Calculated values (PET-OMAD-S, UPET) of the shear modulus and linear thermal expansion coefficient at 300 K are tabulated for 11 crystals that contain tungsten.

| crystal | shear modulus (GPa) | linear thermal expansion at 300 K (×10⁻⁶/K) |
|---|---|---|
| WMoPb2O8 (I-4) | 24.1 | 15.9 |
| Ba2WMoO8 (I-4) | 24.5 | 13.6 |
| Ta7W (Im-3m) | 24.8 | 8.2 |
| SrCaW2O8 (I-4) | 31.5 | 12.3 |
| Sr2WMoO8 (I-4) | 31.6 | 12.0 |
| Ca2WMoO8 (I-4) | 33.3 | 13.1 |
| Nb3W (Fm-3m) | 34.5 | 7.3 |
| ReW (CsCl type) | 91.3 | 6.6 |
| TaW2 (I4/mmm) | 94.7 | 5.3 |
| IrW (Pmma) | 165.2 | 5.7 |
| TiWN2 (P-6m2) | 207.6 | 5.1 |

- Where the linear thermal expansion coefficient at 300 K is larger, the shear modulus is mostly lower.
- Ca2WMoO8 and Ta7W run against this. Ca2WMoO8 has the larger linear thermal expansion coefficient at 300 K (13.1 ×10⁻⁶/K against 8.2 ×10⁻⁶/K), but its shear modulus, 33.3 GPa, is higher than the 24.8 GPa of Ta7W.
- No steady trend in the linear thermal expansion coefficient at 300 K is found along Ca2WMoO8 13.1 ×10⁻⁶/K, Sr2WMoO8 12.0 ×10⁻⁶/K, Ba2WMoO8 13.6 ×10⁻⁶/K, although only one element changes, down its group.
- Of all entries, the linear thermal expansion coefficient at 300 K is largest for WMoPb2O8, at 15.9 ×10⁻⁶/K, and smallest for TiWN2, at 5.1 ×10⁻⁶/K.

Calculations like these leave open whether all of the crystals can be made, and some of them exist only on paper.